Crystals that contain lanthanum: calculated volume per atom and effective hole mass

Listed below are 7 crystals that contain lanthanum together with their volume per atom and effective hole mass. These values were obtained from calculations with PBEsol performed in Quantum ESPRESSO 7.5.

\begin{tabular}{lrrr}
\hline
crystal & structure & volume per atom (Å³) & hole mass (mₑ) \\
\hline
KLaC2O6 & Cm & 13.34 & 3.0 \\
LaScB2O6 & R-3 & 11.68 & 1.8 \\
LaYSc2O6 & P-3m1 & 14.03 & 1.6 \\
LaY3Al4O12 & Im-3m & 10.16 & 0.8 \\
NaLaSO & P4/nmm & 19.36 & 0.7 \\
LaSc2S4I & P4/mmm & 29.72 & 0.6 \\
La4Te2SO3 & C222 & 23.45 & 0.6 \\
\hline
\end{tabular}

A tendency was apparent for the volume per atom to be smaller in crystals whose effective hole mass was larger. An exception to this tendency was KLaC2O6: its effective hole mass was larger than that of LaY3Al4O12 (3.0 mₑ against 0.8 mₑ), yet its volume per atom was larger (13.34 Å³ against 10.16 Å³).